### Calculated band gap and mean nearest-neighbour distance of films that contain oxygen

The table lists the band gap and mean nearest-neighbour distance of 11 films that contain oxygen, calculated with r2SCAN in the unnamed plane-wave code.

| crystal | crystal structure | film | band gap (eV) | mean nearest-neighbour distance (Å) |
|---|---|---|---|---|
| SnSiO4(100) | I-4 | 5.3 Å | 3.200 | 1.692 |
| Ba2Cu2O3(100) | C2/m | 12.9 Å | 2.087 | 1.980 |
| MgNiO3(0001) | R-3 | 13.5 Å | 1.144 | 1.878 |
| Sr2FeO3(010) | Immm | 7.6 Å | 0.510 | 2.123 |
| Sr2HfSiO6(110) | Fm-3m | 10.9 Å | 1.753 | 1.967 |
| InGaZnO4(11-20) | R3m | 6.7 Å | 2.114 | 1.932 |
| LiNbO3(001) | C2/c | 19.6 Å | 3.197 | 1.895 |
| TiNb3O8(010) | Cmmm | 6.9 Å | 0.000 | 1.933 |
| LaY3O6(11-20) | P3m1 | 3.7 Å | 3.325 | 2.141 |
| CaSnO3(10-11) | R-3 | 9.1 Å | 2.803 | 2.059 |
| Li3SbO4(100) | I4/mmm | 10.4 Å | 2.421 | 1.972 |

The band gap gives no clear guide to the mean nearest-neighbour distance here. The band gap ranges from 0.000 eV for TiNb3O8(010) to 3.325 eV for LaY3O6(11-20).